For 8 crystals of two elements, the maximum atomic spin moment and Fermi velocity were computed at the BLYP level with VASP. The values are given in the table. The crystal structures had been relaxed with PBEsol before these calculations.

| crystal | max. spin moment of an atom (μB) | mean Fermi velocity (×10⁵ m/s) |
|---|---|---|
| FeNi (P4/mmm) | 2.5 | 4.50 |
| CrTe (NiAs type) | 3.2 | 3.37 |
| AuIr (WC type) | 0.3 | 3.31 |
| Co3Rh (Cu3Au type) | 1.6 | 3.04 |
| MnZn (CsCl type) | 2.7 | 2.95 |
| FeNi3 (Cu3Au type) | 2.8 | 2.81 |
| FeGe (P6_3/mmc) | 1.8 | 2.58 |
| FeGe (zinc blende) | 1.7 | 1.82 |

The extremes of the maximum atomic spin moment were 3.2 μB for CrTe and 0.3 μB for AuIr. We found no systematic connection between the Fermi velocity and the maximum atomic spin moment here.